### Crystals of space group P2/m that contain platinum and their mean nearest-neighbour distance and lattice parameter b

In this section we compare 12 crystals of space group P2/m that contain platinum. With SevenNet-0 in SevenNet 0.13.0, we calculate their mean nearest-neighbour distance and lattice parameter b, which the table lists.

```
crystal     mean nearest-neighbour distance (Å)  b (Å)
Au2PdPt                                  2.8616  2.870
Mn5Pd3Pt2                                2.6930  2.978
Ni2PdPt                                  2.6270  2.706
FeNiPtIr                                 2.6164  2.688
Co4PdPt2Ir                               2.6155  2.699
Cu5Pt3                                   2.6122  2.724
FeNi2Pt                                  2.5796  2.658
MnNi2Pt                                  2.5649  2.739
MnFeNiPt                                 2.5584  2.609
FeCoNiPt                                 2.5535  2.659
Fe4Ni5Pt                                 2.4741  2.564
Fe2Ni4CuPt                               2.4732  2.581
```

As a rule, the table shows a larger lattice parameter b for crystals whose mean nearest-neighbour distance is larger. FeNiPtIr does not follow this trend. Its mean nearest-neighbour distance is larger than that of MnNi2Pt (2.6164 Å against 2.5649 Å), but its lattice parameter b is smaller (2.688 Å against 2.739 Å). Mn5Pd3Pt2 has the largest lattice parameter b in the table (2.978 Å), and Fe4Ni5Pt has the smallest lattice parameter b (2.564 Å). Averaged over the 8 crystals that contain nickel, the lattice parameter b is 2.651 Å. For the remaining crystals, the mean is 2.818 Å.